**Results for crystals of space group Pmm2: formation energy and maximum zone-centre phonon frequency without LO shift**

The table below lists the formation energy and maximum zone-centre phonon frequency without LO shift of 14 crystals of space group Pmm2, all of which I calculated with SevenNet-0+D3(BJ) in SevenNet 0.13.0.

| crystal | formation energy (eV/atom) | max. phonon at Γ, no LO shift (cm⁻¹) |
|---|---|---|
| KLiTa2O6 | -2.73 | 832.4 |
| SrMgZrHfO6 | -3.14 | 808.8 |
| LaNbPb2O6 | -2.22 | 801.4 |
| SrMgHfPbO6 | -2.37 | 756.5 |
| Zr2SeO3 | -2.71 | 749.0 |
| Sr2ZrPbO6 | -2.53 | 725.2 |
| Zr2TeO3 | -2.48 | 721.6 |
| Zr2HfSiO8 | -3.02 | 719.6 |
| NbAlPb2O6 | -2.18 | 679.3 |
| HfTiN2Cl2 | -1.82 | 605.4 |
| In2BrClO2 | -1.48 | 544.0 |
| Ti2BrN2Cl | -1.63 | 535.2 |
| Ti2IBrN2 | -1.48 | 499.0 |
| LaBiO3 | -2.29 | 472.3 |

As far as I can see, the formation energy tends to be lower where the maximum zone-centre phonon frequency without LO shift is higher, with some exceptions. For LaNbPb2O6 and Zr2HfSiO8, the relation is reversed. The maximum zone-centre phonon frequency without LO shift of LaNbPb2O6 is higher (801.4 cm⁻¹ against 719.6 cm⁻¹), but its formation energy is higher (-2.22 eV/atom against -3.02 eV/atom).

Likewise, HfTiN2Cl2 has a higher maximum zone-centre phonon frequency without LO shift than LaBiO3 (605.4 cm⁻¹ and 472.3 cm⁻¹), while the formation energy I calculated for HfTiN2Cl2, -1.82 eV/atom, is higher than the -2.29 eV/atom I got for LaBiO3. The 3 crystals that contain bromine have a mean maximum zone-centre phonon frequency without LO shift of 526.1 cm⁻¹, while the others have a mean of 715.6 cm⁻¹.